Work function, density of states near the Fermi level and mean nearest-neighbour distance of films that contain carbon

Calculations with PBEsol in Quantum ESPRESSO 7.5 gave the work function, density of states near the Fermi level and mean nearest-neighbour distance of the 10 films that contain carbon listed here.

```
crystal,crystal structure,film,work function (eV),DOS within 0.2 eV of the Fermi level (states/eV per atom),mean nearest-neighbour distance (Å)
TiMoC(11-20),P3m1,6.0 Å,3.58,0.89,2.04
TaW2C3(11-20),P-6m2,4.4 Å,4.44,0.75,2.08
TiTa2C3(10-10),P-3m1,5.4 Å,4.50,0.62,2.01
Ti3CN2(10-10),P-3m1,5.2 Å,3.81,0.51,1.92
Ta3CN2(010),Ama2,9.0 Å,4.69,0.48,2.04
MoC(11-20),WC type,8.7 Å,4.34,0.45,2.11
Zr2NbCN2(010),Imm2,4.5 Å,2.80,0.42,2.17
Hf2TiC3(001),Immm,9.6 Å,3.36,0.26,2.16
Zr2Ti3C5(001),–,"11 Å, Zr at the surface",3.63,0.22,2.14
HfC(001),rock salt,13.9 Å,4.19,0.13,2.26
```

Crystals with a larger mean nearest-neighbour distance tended to have a lower density of states near the Fermi level. Not every crystal followed this tendency. TiMoC(11-20), with a mean nearest-neighbour distance of 2.04 Å, had a larger mean nearest-neighbour distance than Ti3CN2(10-10) (1.92 Å), yet its density of states near the Fermi level of 0.89 states/eV per atom was higher than the 0.51 states/eV per atom of Ti3CN2(10-10). TiMoC(11-20) showed the highest density of states near the Fermi level in the table (0.89 states/eV per atom), while the lowest density of states near the Fermi level, 0.13 states/eV per atom, was found for HfC(001).